**Formation energy and minimum direct gap for a set of crystals that contain tin**

Calculations with PBE in GPAW gave the formation energy and minimum direct gap of 12 crystals that contain tin, which are listed here. The mean atomic mass in the table is taken from the chemical formula, not from the calculations.

```
crystal            structure  formation energy (eV/atom)  mean atomic mass (u)  minimum direct gap (eV)
GeSn3O8                 P3m1                      −1.257                 46.40                     1.42
Sn2PbTe3               P-3m1                      −0.319                137.90                     0.27
GeSn2Te2Se            P2_1/m                      −0.244                107.37                     0.24
Si2SnSe6                  C2                      −0.300                 72.08                     0.92
Sc2Sn2Se5                 Cm                      −1.066                 80.24                     1.11
SrSnS3                  Pnma                      −1.031                 60.50                     0.83
SnSeS                   Imma                      −0.360                 76.58                     0.43
Sr2ZrSnO6               Pmna                      −2.758                 48.12                     2.57
Mg2SiSnAs4                C2                      −0.311                 61.89                     0.84
TiSnO3      cubic perovskite                      −2.162                 42.91                     1.15
MgSnO3                I4/mcm                      −1.729                 38.20                     1.73
HfSnS4                  Imma                      −0.926                 70.91                     0.35
```

Crystals with a higher formation energy tend to have a smaller minimum direct gap. The tendency does not hold for Si2SnSe6 and HfSnS4. Although Si2SnSe6 has the higher formation energy, −0.300 eV/atom compared with −0.926 eV/atom, its minimum direct gap of 0.92 eV is larger than the 0.35 eV of HfSnS4. At 2.57 eV, the minimum direct gap of Sr2ZrSnO6 is the largest in the set. That of GeSn2Te2Se, 0.24 eV, is the smallest.